Data memo: maximum gap near the Fermi level and change in volume per atom of point defects in crystals that contain zinc

Calculations with HSE06 in the unnamed plane-wave code gave the maximum gap near the Fermi level and change in volume per atom shown below for 16 point defects in crystals that contain zinc.

```
crystal     crystal structure                      defect  max. gap near the Fermi level (eV)  change in volume (%)
ZnAl2O4                spinel  Ga-doped, cell of 56 atoms                                5.85                 0.603
ScZn3AlO6                 R3m  Ga-doped, cell of 44 atoms                                3.36                 0.623
ZnS                    P6_3mc  Te-doped, cell of 48 atoms                                2.74                 1.679
Y2ZnNiO6                  R-3  Cd-doped, cell of 40 atoms                                2.43                 3.628
InGaZnO4                  R3m  As-doped, cell of 28 atoms                                2.31                 1.133
ZnO               zinc blende                    6.25% Pb                                2.24                 3.655
ZnTe                 wurtzite  Mg-doped, cell of 36 atoms                                2.20                 0.881
ZnAg2SiO4                  Pc  Hg-doped, cell of 32 atoms                                1.89                 2.607
KZn2BBr2O3                R32  As-doped, cell of 36 atoms                                1.87                 0.542
ZnWO4                    P2/c  Ag-doped, cell of 24 atoms                                1.81                 4.487
ZnCu2GeS4              Pmn2_1  In-doped, cell of 32 atoms                                1.73                 1.671
Cu2ZnSnS4                 I-4  Se-doped, cell of 40 atoms                                1.55                −0.157
Zn3P2                P4_2/nmc  Ag-doped, cell of 40 atoms                                0.92                 0.252
Zn2AlCuTe4              I-42m  Sn-doped, cell of 40 atoms                                0.81                 1.724
Cu2ZnSnSe4              I-42m  Mg-doped, cell of 40 atoms                                0.78                −0.645
ZnAg2SiTe4                I-4                    12.5% Sb                                0.36                 1.290
```

Sorting by maximum gap near the Fermi level gives no clear ordering of the change in volume per atom. Ag-doped ZnWO4 has the largest change in volume per atom in the table, 4.487 %, and Mg-doped Cu2ZnSnSe4 the smallest, −0.645 %. Hg-doped ZnAg2SiO4 and As-doped KZn2BBr2O3 have nearly the same maximum gap near the Fermi level (1.89 eV and 1.87 eV) but clearly different changes in volume per atom (2.607 % and 0.542 %).